**Effective hole mass and electronic permittivity across crystals that contain antimony**

The table lists the effective hole mass and electronic permittivity of 10 crystals that contain antimony, calculated with PBEsol in the unnamed code.

```
crystal             hole mass (mₑ)  electronic relative permittivity
SrBiSbO6 (P312)              3.771                              4.03
KSbS2 (C2/c)                 0.808                              5.89
Cs2AgSbCl6 (Fm-3m)           0.369                              4.87
K2AgSbCl6 (Fm-3m)            0.348                              4.72
Li2YSbTe3Se (Pm)             0.293                             12.30
Li2YSbSe4 (P2/m)             0.265                             10.03
Li2YSbTeSe3 (Pm)             0.264                             10.74
CaMg2Sb2 (P-3m1)             0.206                             10.69
Al5Sb4As (I-4)               0.188                             11.53
AlSb (zinc blende)           0.176                             11.85
```

Of all entries, SrBiSbO6 reaches the largest effective hole mass (3.771 mₑ), while AlSb stays at the smallest (0.176 mₑ). The effective hole mass and the electronic permittivity largely move in opposite directions. Li2YSbTe3Se and CaMg2Sb2 go against this tendency: Li2YSbTe3Se has the larger effective hole mass (0.293 mₑ against 0.206 mₑ), yet its electronic permittivity is higher (12.30 against 10.69).